For 11 crystals of two elements, the volume per atom and density of states near the Fermi level were calculated in Quantum ESPRESSO at the PBEsol level and are listed below.

| crystal | volume per atom (Å³) | DOS within 0.2 eV of the Fermi level (states/eV per atom) |
|---|---|---|
| NiB (NiAs type) | 8.328 | 0.6 |
| WB (I4_1/amd) | 10.258 | 0.3 |
| Ni3Cu2 (I4/mmm) | 10.701 | 1.3 |
| W2C (P-31m) | 12.333 | 0.6 |
| Cu2Au (cubic Laves) | 13.143 | 0.3 |
| CuAg (P4/nmm) | 14.002 | 0.3 |
| AgPt3 (Cmmm) | 15.258 | 0.9 |
| NbW4 (R-3m) | 15.963 | 0.4 |
| CuSe (rock salt) | 16.011 | 0.5 |
| AlAg (Cmmm) | 16.529 | 0.3 |
| HfAl (Cmcm) | 18.505 | 0.6 |

At the top of the volume per atom range sits HfAl with 18.505 Å³. At the bottom is NiB with 8.328 Å³. No clear relation between volume per atom and density of states near the Fermi level shows up in this table.